We calculate the band gaps of 10 crystals that contain lithium with r2SCAN, running GPAW, and collect the results in this table. The crystal structures come from an earlier relaxation with LDA. Unlike the other columns, the mean atomic mass follows from the formula rather than from the calculations.

```
crystal     structure  mean atomic mass (u)  band gap (eV)
NaLiTaNbO6         R3                 39.98            3.7
Li8GeO6        P6_3cm                 14.94            4.5
LiFeTeS          P3m1                 55.61            0.0
Li2TaSbO6          R3                 41.26            3.9
NaLiNb2O6          R3                 31.17            3.6
LiAlPI            R3m                 47.95            0.0
Li2TaNbO6          R3                 38.37            4.0
LiLa4AgO8        Cmmm                 57.03            1.4
LiFeSeS          P3m1                 43.45            0.0
LiLa4CuO8        Cmmm                 53.87            1.1
```

For the 7 crystals that contain oxygen, the band gap averages 3.2 eV, compared with 0.0 eV for the rest. The mean atomic mass and the band gap tend to move in opposite directions: a higher mean atomic mass usually comes with a smaller band gap. The tendency does not hold for LiLa4AgO8 and LiAlPI. Although LiLa4AgO8 has a higher mean atomic mass (57.03 u, against 47.95 u for LiAlPI), its band gap of 1.4 eV is larger than the 0.0 eV of LiAlPI. One more exception comes from Li2TaSbO6 and NaLiNb2O6. Although Li2TaSbO6 has the higher mean atomic mass, 41.26 u compared with 31.17 u, its band gap of 3.9 eV is larger than the 3.6 eV of NaLiNb2O6.

Calculations of this kind cannot tell whether every crystal here can be made. Some of them exist only on paper.